## Table of lattice parameter a and lattice parameter b for crystals of space group Pna2_1

Calculated values only: lattice parameter a and lattice parameter b of 9 crystals of space group Pna2_1, obtained with CP2K at the LDA level.

```
crystal  a (Å)   b (Å)
ZnGeN2   5.381  6.3408
GaCuO2   5.249  6.3830
MgSiN2   5.246  6.4248
MgZnO2   5.622  6.4476
MgGeN2   5.444  6.5633
CdSiN2   5.344  6.6320
MgSiP2   6.519  7.9847
MgSiAs2  6.806  8.2509
MgSiSb2  7.412  8.8551
```

Crystals with a larger lattice parameter a mostly have a larger lattice parameter b as well, though not in every case. ZnGeN2 and MgSiN2 go against this: ZnGeN2 has the larger lattice parameter a (5.381 Å against 5.246 Å), yet its lattice parameter b is smaller, 6.3408 Å against 6.4248 Å. The 4 crystals that contain nitrogen have a mean lattice parameter a of 5.354 Å. The others average 6.322 Å.